### Density of states near the Fermi level, surface energy, mean nearest-neighbour distance and work function of films with (010) faces that contain copper

The table below lists the density of states near the Fermi level, surface energy, mean nearest-neighbour distance and work function of 15 films with (010) faces that contain copper, all calculated with PBEsol in the unnamed code.

| crystal | crystal structure | film | DOS within 0.2 eV of the Fermi level (states/eV per atom) | surface energy (J/m²) | mean nearest-neighbour distance (Å) | work function (eV) |
|---|---|---|---|---|---|---|
| NiCu2(010) | Immm | 3.5 Å | 1.039 | 2.12 | 2.412 | 5.0 |
| Cu2GeSe2S(010) | Imm2 | 11.5 Å | 0.191 | 0.31 | 2.266 | 4.9 |
| Cu2GeS3(010) | Imm2 | 16.5 Å | 0.080 | 0.39 | 2.216 | 4.8 |
| Al5Ni2Cu3(010) | Cm | 6.0 Å | 0.487 | 1.73 | 2.421 | 4.8 |
| Cu4Pd(010) | I4/m | 7.3 Å | 0.341 | 1.82 | 2.504 | 4.7 |
| Cu2SnTe3(010) | Imm2 | 6.4 Å | 0.146 | 0.36 | 2.539 | 4.7 |
| Al5FeCu4(010) | C2/m | 4.0 Å | 0.574 | 1.58 | 2.455 | 4.6 |
| CuAg2Sn(010) | Pm | 16.0 Å | 0.314 | 0.83 | 2.738 | 4.5 |
| Al5NiCu2Ag2(010) | Cm | 4.1 Å | 0.626 | 1.36 | 2.479 | 4.5 |
| Al2Cu(010) | Cmcm | 17.5 Å | 0.349 | 1.28 | 2.637 | 4.5 |
| Al3Cu(010) | C2/m | 5.6 Å | 0.400 | 1.16 | 2.580 | 4.4 |
| Co2CuAg(010) | Cm | 7.7 Å | 0.993 | 1.86 | 2.383 | 4.4 |
| CoCuAg2(010) | C2/m | 6.7 Å | 0.831 | 1.33 | 2.489 | 4.4 |
| Al3Cu2(010) | C2/m | 13.1 Å | 0.343 | 1.23 | 2.516 | 4.1 |
| CuAuSn8(010) | C222 | 11.6 Å | 0.493 | 0.43 | 2.734 | 4.1 |

There is a general tendency for the density of states near the Fermi level to be higher in crystals whose surface energy is higher, even if not every pair follows it. One exception is Cu4Pd(010) compared with CuAuSn8(010). Its surface energy of 1.82 J/m² exceeds the 0.43 J/m² of CuAuSn8(010), while its density of states near the Fermi level of 0.341 states/eV per atom is lower than the 0.493 states/eV per atom of CuAuSn8(010).